**Calculated energy above the bulk, minimum direct gap and ionisation energy for single layers**

For 10 single layers, the energy above the bulk, minimum direct gap and ionisation energy were computed at the r2SCAN+rVV10 level with VASP. The table gives the results.

| crystal | energy above the bulk (J/m²) | minimum direct gap (eV) | ionisation energy (eV) |
|---|---|---|---|
| Mg3ICl5 | 0.15 | 5.8 | 7.524 |
| Bi2S3 | 0.27 | 1.8 | 6.657 |
| Sc2Ge2S5 | 0.28 | 1.1 | 6.151 |
| BAs | 0.29 | 1.0 | 5.095 |
| Tl2O | 0.36 | 1.2 | 5.056 |
| PdN2O6 | 0.38 | 2.0 | 7.326 |
| SiC | 0.40 | 2.9 | 5.193 |
| GeS | 0.47 | 2.0 | 5.314 |
| MgH2O2 | 0.59 | 4.0 | 4.734 |
| CdH2O2 | 0.60 | 2.8 | 4.642 |

The energy above the bulk is highest for CdH2O2 at 0.60 J/m² and lowest for Mg3ICl5 at 0.15 J/m². As the ionisation energy grows, the energy above the bulk tends to fall, though not in every case. GeS and Tl2O go against this tendency. GeS has the higher ionisation energy (5.314 eV against 5.056 eV), yet its energy above the bulk, 0.47 J/m², is higher than that of Tl2O, 0.36 J/m².